Below are band gaps for 8 crystals of four elements, as obtained from calculations with LDA in ABINIT. The column for mean atomic mass is computed from the formula alone.

\begin{tabular}{lrrr}
\hline
crystal & structure & mean atomic mass (u) & band gap (eV) \\
\hline
TiIn2NiO6 & P-6m2 & 43.22 & 0.0 \\
ZrHf2TiSe8 & P-42m & 93.99 & 0.2 \\
BaTiV2O8 & I-4m2 & 34.59 & 1.5 \\
Ba6GeSnO2 & P4/mmm & 104.73 & 0.0 \\
GaInAsP & R3m & 72.61 & 0.0 \\
Ba2ZrTiO6 & Fm-3m & 50.97 & 2.4 \\
ScAl2Ga3N6 & P31m & 32.68 & 3.0 \\
CsKH2F4 & I422 & 31.25 & 6.3 \\
\hline
\end{tabular}

The data show a tendency for mean atomic mass to decrease as band gap increases: entries with a larger band gap mostly have a lower mean atomic mass. The tendency does not hold for ZrHf2TiSe8 compared with TiIn2NiO6. With band gap values of 0.2 eV and 0.0 eV, their mean atomic masses are 93.99 u and 43.22 u, so the mean atomic mass of ZrHf2TiSe8 is higher. The band gaps here come from LDA, which usually gives smaller values than measurement. Some of these crystals exist only on paper, and calculations of this kind cannot show whether all of them can be made.